### Mean nearest-neighbour distance, formation energy and minimum optical phonon frequency across crystals that contain gold

Using VASP and r2SCAN, the mean nearest-neighbour distance, formation energy and minimum optical phonon frequency were calculated for 7 crystals that contain gold, as listed in the table below.

```
crystal                mean nearest-neighbour distance (Å)  formation energy (eV/atom)  min. optical phonon at Γ (cm⁻¹)
ThAl2Au2 (P4/nmm)                                     2.70                       -0.79                            61.15
Au2Sn (I4/mmm)                                        2.79                       -0.05                            54.52
MgAuSb (half-Heusler)                                 2.80                       -0.49                           119.54
CsAuSe (Cmcm)                                         2.84                       -0.90                            12.66
HfAu2 (I4/mmm)                                        2.89                       -0.61                            93.08
Au2Pb (cubic Laves)                                   3.01                       -0.07                           -25.26
Th2Au (I4/mcm)                                        3.13                       -0.48                            40.84
```

The mean nearest-neighbour distance and the formation energy vary largely independently of each other across the table. Take Au2Sn and MgAuSb: their mean nearest-neighbour distance hardly differs (2.79 Å versus 2.80 Å), yet their formation energy is -0.05 eV/atom and -0.49 eV/atom.

In this table, a negative frequency stands for an imaginary one. An imaginary frequency means the structure is not stable in this form.